This entry records the band gaps of 9 crystals that contain oxygen. The values came from r2SCAN+D4 calculations run in VASP 6.6.1. Geometry: relaxed with LDA prior to the calculations recorded here. Unlike the other columns, the mean atomic mass followed directly from the formula.

```
crystal,structure,mean atomic mass (u),band gap (eV)
Cu3AgO2,Cmce,55.1,0.722
Ag2SiTeO6,R3,46.7,0.979
K2SeO,P6_3mc,43.3,1.358
Al2GaInO6,Cm,33.5,3.429
MgZnO2,Cm,30.4,2.597
MgZnO2,R-3m,30.4,3.635
MgZnO2,P3m1,30.4,2.388
AlGaO3,C2/m,28.9,4.132
SiO2,P4_12_12,20.0,6.375
```

The table showed a tendency for the band gap to be smaller in crystals whose mean atomic mass was higher. Against this tendency, the band gap of Al2GaInO6 (3.429 eV) was larger than that of MgZnO2 (P3m1) (2.388 eV), even though Al2GaInO6 had the higher mean atomic mass (33.5 u against 30.4 u).